**The density and volume per atom of crystals that contain iodine**

The table below holds 11 crystals that contain iodine. Its columns give the density and volume per atom. The values come from calculations with PET-MAD-S 1.6 in UPET 0.3.1. The column for mean atomic mass comes from the chemical formula alone.

| crystal | structure | density (g/cm³) | mean atomic mass (u) | volume per atom (Å³) |
|---|---|---|---|---|
| SICl | R-3 | 2.89 | 65 | 37.233 |
| Mg2IBr3 | P-6m2 | 3.48 | 69 | 32.981 |
| Ca3H2I4 | I4/mmm | 2.99 | 70 | 38.903 |
| Ca2AsI | P3m1 | 3.40 | 70 | 34.414 |
| CaZnAsI | Pmm2 | 3.67 | 77 | 34.769 |
| RbIBr2 | P4/mmm | 2.70 | 93 | 57.127 |
| MgInTe2I | P2/m | 5.21 | 104 | 33.233 |
| InAuIN | I2_12_12_1 | 7.71 | 113 | 24.367 |
| CsAsI4 | Cmmm | 3.93 | 119 | 50.387 |
| Cs2AgBiI4Br2 | I4/mmm | 4.98 | 125 | 41.677 |
| TlPbI2Br | P4/mmm | 5.38 | 149 | 46.047 |

Of all crystals in the table, InAuIN has the highest density, at 7.71 g/cm³. The lowest density belongs to RbIBr2, at 2.70 g/cm³. A higher mean atomic mass usually means a higher density in this table. The link is a tendency, not an exact one. One exception is RbIBr2 against Mg2IBr3. RbIBr2 has the higher mean atomic mass (93 u against 69 u). Yet its density is lower: 2.70 g/cm³ against 3.48 g/cm³. The atoms of RbIBr2 are heavier than those of Mg2IBr3. Yet RbIBr2 is the less dense of the two. The reason is volume. Each atom of RbIBr2 takes up 57.127 Å³, against 32.981 Å³ for Mg2IBr3. Density is mean atomic mass over volume per atom, so the extra room decides.